**Calculated densities of states near the Fermi level for crystals that contain titanium**

Calculations with LDA in FLEUR were carried out for 9 crystals that contain titanium, and the resulting densities of states near the Fermi level are collected in the table. All structures were relaxed with PBE before these calculations were carried out. Unlike the other columns, the mean atomic mass is taken from the formula rather than from the calculations.

| crystal | structure | DOS within 0.2 eV of the Fermi level (states/eV per atom) | mean atomic mass (u) |
|---|---|---|---|
| TiCo6W | P4/mmm | 1.005 | 73.16 |
| TiCr2Ge6 | C222 | 0.693 | 65.29 |
| TiNiRuSi2 | I-4m2 | 0.610 | 52.76 |
| ZrTi2MoSi4 | Pm | 0.577 | 49.41 |
| TiInO3 | cubic perovskite | 0.273 | 42.14 |
| Ti3AlSi | Pm-3m | 0.862 | 39.73 |
| TiSi2 | Fddd | 0.375 | 34.68 |
| TiGaO3 | cubic perovskite | 0.389 | 33.12 |
| TiC | P6_3/mmc | 0.128 | 29.94 |

On the whole, mean atomic mass increases along with density of states near the Fermi level: where the density of states near the Fermi level is higher, the mean atomic mass is usually higher too. A counterexample is given by Ti3AlSi and TiNiRuSi2. Although Ti3AlSi has the higher density of states near the Fermi level (0.862 states/eV per atom against 0.610 states/eV per atom), a lower mean atomic mass is obtained for it (39.73 u against 52.76 u).